The 9 crystals of four elements below are listed with their bulk modulus, shear modulus and density, computed by PET-OMat-S+D3(BJ) in UPET 0.3.1.

```
crystal             bulk modulus (GPa)  shear modulus (GPa)  density (g/cm³)
K2MgSnF6 (C2/m)                   46.9                19.92              3.6
AlGa2As2P (Imm2)                  73.4                41.71              4.4
Cs2SnPbBr6 (P4/m)                 20.6                 7.71              4.5
Zn2Cd2Se3S (Fmm2)                 58.0                20.59              5.3
In6Te2Se3S (Cm)                   25.7                13.17              5.4
YAlIn2N4 (Ama2)                  134.0                49.71              5.6
Bi2SeSCl2 (Pmc2_1)                23.4                 9.67              6.2
Bi6Te4Se3S2 (Cm)                  34.1                16.84              7.6
W4TeSe6S (Cm)                     55.3                35.48              9.3
```

- The bulk modulus ranges from 20.6 GPa for Cs2SnPbBr6 to 134.0 GPa for YAlIn2N4.
- The table shows a broad positive relation between bulk modulus and shear modulus: a higher bulk modulus usually accompanies a higher shear modulus.
- An exception is Zn2Cd2Se3S: its bulk modulus is higher than that of W4TeSe6S (58.0 GPa against 55.3 GPa), yet its shear modulus is lower (20.59 GPa against 35.48 GPa).